### Density of states near the Fermi level and substitution energy in point defects in crystals that contain silicon

Below are 13 point defects in crystals that contain silicon. For each, the table gives density of states near the Fermi level and substitution energy, calculated with r2SCAN in VASP.

| crystal | crystal structure | defect | DOS within 0.4 eV of the Fermi level (states/eV per atom) | substitution energy (eV) |
|---|---|---|---|---|
| SnGeSiC | P6_3mc | Ga-doped, cell of 32 atoms | 0.085 | 0.26 |
| Si3Ge6Sn | R3m | Bi-doped, cell of 30 atoms | 0.145 | 1.39 |
| WSi2 | I4/mmm | Rh-doped, cell of 48 atoms | 0.250 | 2.30 |
| TiTaSi4 | F222 | Ga-doped, cell of 36 atoms | 0.250 | 0.25 |
| TiSi2 | Cmcm | Ta-doped, cell of 30 atoms | 0.277 | 0.74 |
| WMoSi4C6 | P3m1 | B-doped, cell of 48 atoms | 0.284 | 1.67 |
| Zr2TaSiC4 | P3m1 | Ga-doped, cell of 32 atoms | 0.286 | −0.02 |
| SrPt2Si | P6_222 | La-doped, cell of 36 atoms | 0.372 | −0.64 |
| Sc4Ir7Si6 | Im-3m | Zr-doped, cell of 34 atoms | 0.393 | 0.04 |
| VSi2 | P6_422 | Zn-doped, cell of 27 atoms | 0.420 | 0.96 |
| TiSi | Cmmm | Sc-doped, cell of 32 atoms | 0.556 | 0.32 |
| Ta2Si | I4/mcm | Mn-doped, cell of 24 atoms | 0.569 | 1.41 |
| Ti3Co3SiGe2 | P-6 | Pb-doped, cell of 27 atoms | 0.656 | 2.21 |

Of all the crystals here, Pb-doped Ti3Co3SiGe2 has the highest density of states near the Fermi level. Its value is 0.656 states/eV per atom. The lowest density of states near the Fermi level is that of Ga-doped SnGeSiC, 0.085 states/eV per atom. Density of states near the Fermi level and substitution energy do not follow each other in any clear way in this set. By density of states near the Fermi level, B-doped WMoSi4C6 and Ga-doped Zr2TaSiC4 are almost equal (0.284 states/eV per atom and 0.286 states/eV per atom). By substitution energy, they are not: 1.67 eV against −0.02 eV. Of the crystals listed, 3 contain carbon. On average their density of states near the Fermi level is 0.218 states/eV per atom, against 0.389 states/eV per atom for the rest.